We calculate the band gaps of 10 crystals of space group C2 that contain germanium. We use LAK and run the calculations in VASP 6.6.1. The table below shows the results. PBEsol provides the relaxed structures. The calculations here start from them. No calculation gives the mean atomic mass. We take it from the formula.

```
crystal     mean atomic mass (u)  band gap (eV)
W3Si5Ge                     85.0            0.2
Si5Ge2C3                    32.2            1.0
TiWSi2Ge2                   72.2            0.0
TiTaSi2Ge2                  71.7            0.0
SiGeO4                      27.5            4.8
Si3GeO8                     23.7            5.4
TiGe2O6                     32.1            4.9
Ti4GeSnO12                  31.9            4.2
TiNbSi2Ge2                  57.0            0.0
Si2GePbO8                   38.7            2.5
```

Group the crystals. Those that contain oxygen (5 of them) average 4.4 eV in band gap. The remaining ones average 0.2 eV. The table shows a trend. The mean atomic mass is usually lower in crystals whose band gap is larger. TiTaSi2Ge2 has a band gap of 0.0 eV and a mean atomic mass of 71.7 u. W3Si5Ge has a larger band gap, 0.2 eV. Its mean atomic mass, 85.0 u, is nonetheless higher. This pair goes against the trend. Not every crystal here is known to be makeable. These calculations do not settle that, and some crystals exist only on paper.